Band gaps across crystals with the rock-salt structure

Here we have 10 crystals with the rock-salt structure, and the table gives their band gaps as we calculate them with LDA (VWN) in FLEUR MaX-R8.1. We take the crystal structures as relaxed beforehand with rev-vdW-DF2, and compute everything here on top of them. We work out the mean atomic mass from the formula, so it isn't a result of the calculations.

| crystal | mean atomic mass (u) | band gap (eV) |
|---|---|---|
| PbSe | 143 | 0.260 |
| BN | 12 | 1.292 |
| NiO | 37 | 0.000 |
| MgS | 28 | 2.570 |
| SnSe | 99 | 0.000 |
| CdO | 64 | 0.000 |
| GeSe | 76 | 0.000 |
| CuO | 40 | 0.000 |
| GeTe | 100 | 0.381 |
| PbS | 120 | 0.287 |

Knowing the band gap of a crystal here tells us little about its mean atomic mass.